The values of volume per atom, bulk modulus and minimum optical phonon frequency shown here for 12 crystals of space group C222 come from SevenNet-0 calculations carried out in SevenNet. The mean atomic mass is not a calculated result. It follows directly from the chemical formula.

```
crystal     volume per atom (Å³)  bulk modulus (GPa)  mean atomic mass (u)  min. optical phonon at Γ (cm⁻¹)
Zr2GeO6                    23.15                76.8                 39.01                               40
NiAuSn8                    24.75                52.3                120.53                               27
CoAuSn8                    24.60                51.7                120.56                               29
Fe5Ni3                     11.37               126.6                 56.91                               95
Ti3NbO8                    12.22               157.5                 30.37                               92
Al8NiCuIr2                 15.37               102.8                 60.21                               37
In6P5N                     24.35                57.9                 71.48                               58
MgZn3Cd2O6                 13.82               114.6                 45.10                               81
Al6P5N                     18.64                99.6                 27.56                              131
In6AsP5                    26.79                55.7                 76.56                               62
Ga6P5N                     19.29                71.6                 48.93                               83
Ta2WSi6                    14.33               194.4                 79.36                               72
```

The volume per atom and the bulk modulus run roughly against each other in this table, in that a larger volume per atom usually comes with a lower bulk modulus. Comparing In6AsP5 and CoAuSn8 shows an exception. The volume per atom is larger for In6AsP5 (26.79 Å³) than for CoAuSn8 (24.60 Å³). The bulk modulus, however, is higher for In6AsP5 (55.7 GPa) than for CoAuSn8 (51.7 GPa).